**Computed maximum atomic spin moment and gap between filled and empty levels for a set of point defects in crystals that contain selenium**

For 6 point defects in crystals that contain selenium, the maximum atomic spin moment and gap between filled and empty levels were calculated with PBEsol, using the unnamed code, and are listed below.

```
crystal	crystal structure	defect	max. spin moment of an atom (μB)	gap between filled and empty levels (eV)
GaCuSe2	I-42d	Cr-doped, cell of 32 atoms	3.7	0.000
AlIn3Se4	–	Sn-doped, sheet, cell of 24 atoms	0.1	0.168
MnCdTeSe	Cm	Bi-doped, cell of 32 atoms	4.0	0.000
As2Se3	–	As-on-Se antisite (site 1 of 2), sheet, cell of 30 atoms	0.2	0.263
Cu2ZnSnSe4	I-4	12.5% Cr	2.4	0.000
MgSe	zinc blende	far pair of Mn dopants, cell of 54 atoms	4.3	1.830
```

Ordering the crystals by maximum atomic spin moment gives no recognisable order in the gap between filled and empty levels.